# Effective hole masses for a set of crystals of space group P4_2/mnm

The table lists effective hole masses for 7 crystals of space group P4_2/mnm, calculated with PBE in CP2K. All crystal structures had been relaxed with PBEsol before these calculations. The mean atomic mass follows directly from each formula and is not an output of the calculations.

```
crystal  mean atomic mass (u)  hole mass (mₑ)
SnO2                       50            1.50
HfO2                       70            1.90
TiO2                       27            2.97
GeO2                       35            1.31
MgTa2O6                    54            1.85
Ta2ZnO6                    58            1.79
CaTa2O6                    55            2.36
```

No pattern connecting effective hole mass and mean atomic mass emerges from this table. The effective hole mass is largest for TiO2 (2.97 mₑ) and smallest for GeO2 (1.31 mₑ).